This table brings together 8 tin vacancies and their outward shift of the neighbours, gap between filled and empty levels and maximum shift of a host atom. The numbers come from r2SCAN+rVV10 calculations run in the unnamed code.

```
crystal      crystal structure                                                                  defect  mean outward shift of neighbours (Å)  gap between filled and empty levels (eV)  max. shift of a host atom (Å)
Si3Ge5Sn2                   C2                                            Sn vacancy, cell of 29 atoms                                 -0.36                                     0.000                           0.45
Ca3SnO                   Pm-3m                                            Sn vacancy, cell of 34 atoms                                  0.05                                     0.000                           0.07
SnS2                 CdI2 type  Sn vacancy, +1.6% biaxial strain in the (0001) plane, cell of 26 atoms                                  0.02                                     0.809                           0.82
CdSn5S6                     Pm                              Sn vacancy (site 4 of 5), cell of 23 atoms                                  0.15                                     0.000                           0.53
Ge3SnSe3S                   Pm                                            Sn vacancy, cell of 31 atoms                                 -0.08                                     0.000                           0.19
HfPtSn2S8                 P3m1                              Sn vacancy (site 1 of 2), cell of 35 atoms                                 -0.25                                     0.151                           1.94
PtSnS4                    P2/m                                            Sn vacancy, cell of 23 atoms                                 -0.04                                     0.080                           0.68
MgSn2Pb2Se5               Imm2                              Sn vacancy (site 2 of 2), cell of 29 atoms                                  0.09                                     0.018                           0.24
```

As a rule of thumb, the gap between filled and empty levels tends to be larger where the maximum shift of a host atom is larger. There are exceptions. Not every crystal fits, though. The Sn vacancy in CdSn5S6 has a larger maximum shift of a host atom than the Sn vacancy in MgSn2Pb2Se5 (0.53 Å against 0.24 Å), yet a smaller gap between filled and empty levels (0.000 eV against 0.018 eV).